This table covers 13 crystals of three elements. Its columns hold the formation energy, volume per atom and minimum direct gap, which we obtain from r2SCAN calculations in VASP 6.6.1. We obtain the mean atomic mass from the formula alone, not from the calculations.

| crystal | formation energy (eV/atom) | mean atomic mass (u) | volume per atom (Å³) | minimum direct gap (eV) |
|---|---|---|---|---|
| AlIn5Sb6 (Cm) | -0.2403 | 111.0 | 34.18 | 0.306 |
| Ge2Bi2S5 (Cm) | -0.2813 | 80.4 | 25.43 | 0.805 |
| ZnGa2S4 (I-42m) | -0.8894 | 47.6 | 20.74 | 2.498 |
| Cd4Te3Se (I-42m) | -0.6046 | 113.9 | 33.57 | 1.065 |
| CsPt2Te3 (R-3m) | -0.7278 | 151.0 | 33.89 | 0.842 |
| MgCdO2 (R3m) | -1.9915 | 42.2 | 14.02 | 1.184 |
| Cs2HgO2 (I4/mmm) | -1.1581 | 99.7 | 28.58 | 2.609 |
| LiAsH6 (R-3) | 0.2536 | 11.0 | 8.59 | 1.007 |
| SnPbO3 (I4/mcm) | -1.6057 | 74.8 | 13.53 | 2.708 |
| B3P2N (Cmc2_1) | -0.3659 | 18.1 | 9.68 | 1.106 |
| Cd2SeS (P6_3mc) | -0.7674 | 84.0 | 27.15 | 1.173 |
| Zn5HgTe6 (P3m1) | -0.4921 | 107.8 | 29.65 | 0.915 |
| BaPbF4 (R-3m) | -3.3958 | 70.1 | 18.40 | 5.358 |

The minimum direct gap is largest for BaPbF4 and smallest for AlIn5Sb6: 5.358 eV against 0.306 eV. The minimum direct gap and the formation energy mostly move in opposite directions in this table. The tendency fails for B3P2N against CsPt2Te3: the minimum direct gap of B3P2N is larger (1.106 eV versus 0.842 eV), and still its formation energy is higher (-0.3659 eV/atom versus -0.7278 eV/atom). Likewise, Cs2HgO2 has a larger minimum direct gap than MgCdO2 (2.609 eV against 1.184 eV), and still its formation energy of -1.1581 eV/atom is higher than the -1.9915 eV/atom we compute for MgCdO2.